## Calculated basal-plane lattice thermal conductivity at 300 K, lattice parameter a and formation energy for crystals of space group R3m that contain arsenic

The basal-plane lattice thermal conductivity at 300 K, lattice parameter a and formation energy given below were computed for 9 crystals of space group R3m that contain arsenic at the PET-OMat-S level, with UPET used for all runs.

```
crystal,basal-plane lattice thermal conductivity at 300 K (W/(m K)),a (Å),formation energy (eV/atom)
B2SbAs,291.51,3.578,0.2558
AlBAsN,136.40,3.277,-0.5756
GaBAs2,32.65,3.728,0.0475
Al4CdAs4S,21.42,4.070,-0.5253
Ga3B2As5,19.23,3.801,-0.0115
Al2In3As5,17.51,4.245,-0.3060
In7As6P,17.47,4.353,-0.2301
Ga5SbAs3P,17.04,4.099,-0.2784
Al4CdAs4Te,10.86,4.129,-0.4170
```

- Lattice parameter a and basal-plane lattice thermal conductivity at 300 K run roughly against each other: the crystals with a larger lattice parameter a mostly have a lower basal-plane lattice thermal conductivity at 300 K.
- A counterexample is given by Al2In3As5 and Ga5SbAs3P. Although Al2In3As5 has the larger lattice parameter a (4.245 Å against 4.099 Å), a higher basal-plane lattice thermal conductivity at 300 K is obtained for it (17.51 W/(m K) against 17.04 W/(m K)).
- Of all entries, B2SbAs has the highest basal-plane lattice thermal conductivity at 300 K, at 291.51 W/(m K), while Al4CdAs4Te has the lowest basal-plane lattice thermal conductivity at 300 K, at 10.86 W/(m K).

Calculations of this kind do not show whether all of these crystals can actually be made, and some of them exist only on paper.